**Point defects in crystals that contain cadmium: maximum atomic spin moment and gap between filled and empty levels**

The table lists the maximum atomic spin moment and gap between filled and empty levels of 7 point defects in crystals that contain cadmium, calculated with HSE06 in VASP 6.6.1. Structural relaxation preceded the calculations and was done with r2SCAN.

```
crystal       crystal structure                               defect  max. spin moment of an atom (μB)  gap between filled and empty levels (eV)
MgZnCdO3                     Cm                               25% Ag                             0.381                                     1.072
MgCd2Te2Se                 P3m1           Bi-doped, cell of 24 atoms                             0.319                                     0.540
CdTe                zinc blende         Cd vacancy, cell of 31 atoms                             0.163                                     0.000
MgAl2Ga2CdO8               Imm2  Mg-on-Al antisite, cell of 28 atoms                             0.206                                     0.000
ZnCdO2                     P3m1                              4.17% N                             0.492                                     0.422
CdSe                   wurtzite           Mn-doped, cell of 36 atoms                             4.482                                     1.628
CdBr2                         –    In-doped, sheet, cell of 36 atoms                             0.414                                     1.000
```

In most of the table, where the gap between filled and empty levels is larger, the maximum atomic spin moment is larger as well. The tendency does not hold for MgZnCdO3 with 25% Ag and ZnCdO2 with 4.17% N. The gap between filled and empty levels of MgZnCdO3 with 25% Ag, 1.072 eV, is larger than that of ZnCdO2 with 4.17% N, 0.422 eV, but its maximum atomic spin moment, 0.381 μB, is smaller than the 0.492 μB of ZnCdO2 with 4.17% N.